The table below lists the work function and density of states near the Fermi level of 8 single layers, which I calculated with revPBE in GPAW 26.7.0. The structures were not relaxed in these runs, as that had already been done with PBEsol.

```
crystal,work function (eV),DOS within 0.2 eV of the Fermi level (states/eV per atom)
WMo3Se12,4.7,0.42
In2SnTe4,4.9,0.25
PtMoS4,5.1,0.73
MoSnSe4,5.1,0.56
TiSnSe4,5.5,0.20
ZrVS4,5.7,0.49
ZrSnSe4,5.7,0.19
TiVSnS6,5.7,0.46
```

Taking only the 3 crystals that contain molybdenum, I got a mean work function of 5.0 eV. The others gave a mean of 5.5 eV. I could not see any clear link between the work function and the density of states near the Fermi level in these results.